Table of band gaps, calculated with WC in GPAW, covering 15 crystals that contain oxygen. Before these runs the structures were relaxed with a different method, r2SCAN. Mean atomic mass comes straight from the formula, not from the calculations.

<table>
<tr><th>crystal</th><th>mean atomic mass (u)</th><th>band gap (eV)</th></tr>
<tr><td>Ba2WMoO6 (Fm-3m)</td><td>65</td><td>0.0</td></tr>
<tr><td>Hf3WO8 (P2/m)</td><td>71</td><td>0.0</td></tr>
<tr><td>TaNbW2O8 (Cmm2)</td><td>64</td><td>0.0</td></tr>
<tr><td>Ag2PdO2 (Immm)</td><td>71</td><td>0.0</td></tr>
<tr><td>BaWO3 (cubic perovskite)</td><td>74</td><td>0.0</td></tr>
<tr><td>Ni2PbO3 (Cmmm)</td><td>62</td><td>0.0</td></tr>
<tr><td>ZrTiSn2O6 (P4mm)</td><td>47</td><td>1.0</td></tr>
<tr><td>Ta3VO10 (Amm2)</td><td>54</td><td>1.9</td></tr>
<tr><td>Ba2HfTiO6 (Fm-3m)</td><td>60</td><td>2.4</td></tr>
<tr><td>TiSiO4 (P-3m1)</td><td>23</td><td>3.3</td></tr>
<tr><td>SiGeO4 (P-3m1)</td><td>27</td><td>3.9</td></tr>
<tr><td>LuYTa2O8 (P2)</td><td>63</td><td>4.0</td></tr>
<tr><td>LuScTa2O8 (P2)</td><td>59</td><td>4.1</td></tr>
<tr><td>Y4ZrHfO10 (Amm2)</td><td>49</td><td>4.3</td></tr>
<tr><td>Li5AlO4 (Pmmn)</td><td>13</td><td>5.0</td></tr>
</table>

In crystals whose band gap is larger, the mean atomic mass is mostly lower. LuYTa2O8 goes against this: its band gap is larger than that of ZrTiSn2O6 (4.0 eV against 1.0 eV), yet its mean atomic mass of 63 u is higher than the 47 u of ZrTiSn2O6. LuScTa2O8 and TiSiO4 likewise break the pattern. Although the band gap of LuScTa2O8 is larger (4.1 eV against 3.3 eV), its mean atomic mass is higher (59 u against 23 u). Split by whether they contain tungsten: 4 crystals do, with a mean band gap of 0.0 eV, and the rest average 2.7 eV.